Here I report calculated density of states near the Fermi level and distance to the site's neighbours for 13 point defects in crystals that contain tin. All values come from PBEsol calculations carried out in VASP.

| crystal | crystal structure | defect | DOS within 0.4 eV of the Fermi level (states/eV per atom) | mean distance to neighbours (Å) |
|---|---|---|---|---|
| Zr2Hf3Sn | Pmm2 | 25% Pb | 0.943 | 3.146 |
| Li4InAgSn2 | R-3m | Pb-doped, cell of 32 atoms | 0.312 | 2.933 |
| Cu3Au3Sn5Bi | P3m1 | 16.7% Ag | 0.367 | 2.849 |
| Nb3Sn | Pm-3n | 25% Zn | 1.224 | 2.845 |
| GeSn | R-3m | 7.14% P | 0.123 | 2.569 |
| Cs4Au7Sn2 | R-3m | Bi-doped, cell of 26 atoms | 0.296 | 2.825 |
| Ge3Sn | P-4m2 | 8.33% Al | 0.205 | 2.475 |
| Zr3Sn | Pm-3n | 12.5% Ge | 1.261 | 3.043 |
| RuSn2 | I4/mcm | Ir-doped, cell of 24 atoms | 0.622 | 2.804 |
| PtSnSe4 | – | 16.7% Bi, sheet | 0.122 | 2.824 |
| Ge3Sn2 | Cm | 12.5% In | 0.135 | 2.740 |
| Si2GeSn2 | Imm2 | 12.5% In | 0.147 | 2.671 |
| Si2Ge7Sn | R3m | 25% Ga | 0.121 | 2.456 |

Of all entries, Zr3Sn with 12.5% Ge has the highest density of states near the Fermi level (1.261 states/eV per atom) and Si2Ge7Sn with 25% Ga the lowest (0.121 states/eV per atom). A higher density of states near the Fermi level mostly goes along with a larger distance to the site's neighbours in this set.

Compare Ge3Sn with 8.33% Al and PtSnSe4 with 16.7% Bi. The density of states near the Fermi level of Ge3Sn with 8.33% Al is higher (0.205 states/eV per atom against 0.122 states/eV per atom), but its distance to the site's neighbours is smaller (2.475 Å against 2.824 Å), contrary to the tendency. I find a mean density of states near the Fermi level of 0.146 states/eV per atom for the 5 crystals that contain germanium, and of 0.643 states/eV per atom for all others.